### Values of maximum gap near the Fermi level, change in volume per atom and distance to the site's neighbours in bromine-doped crystals that contain tellurium

What follows is a table of maximum gap near the Fermi level, change in volume per atom and distance to the site's neighbours for 6 bromine-doped crystals that contain tellurium, computed with PBEsol in GPAW.

```
crystal    crystal structure                      defect  max. gap near the Fermi level (eV)  change in volume (%)  mean distance to neighbours (Å)
PbTe               rock salt  Br-doped, cell of 32 atoms                               0.222                   0.0                            3.283
GeTe                     R3m  Br-doped, cell of 32 atoms                               0.248                  -0.6                            3.028
Zn2TeS                   R3m  Br-doped, cell of 28 atoms                               0.616                   0.7                            2.691
Cu3TeS3Cl                R3m  Br-doped, cell of 32 atoms                               0.759                   0.7                            2.562
ZnTe                wurtzite  Br-doped, cell of 36 atoms                               1.098                   0.6                            2.719
Li8TeS3                Pm-3m  Br-doped, cell of 48 atoms                               2.299                  -1.1                            2.728
```

As a rough guide, the crystals whose change in volume per atom is larger are mostly the ones whose distance to the site's neighbours is smaller. Compare Br-doped PbTe with Br-doped Li8TeS3: the change in volume per atom is 0.0 % for Br-doped PbTe and -1.1 % for Br-doped Li8TeS3, so Br-doped PbTe has the larger change in volume per atom. Even so, its distance to the site's neighbours of 3.283 Å is larger than the 2.728 Å of Br-doped Li8TeS3.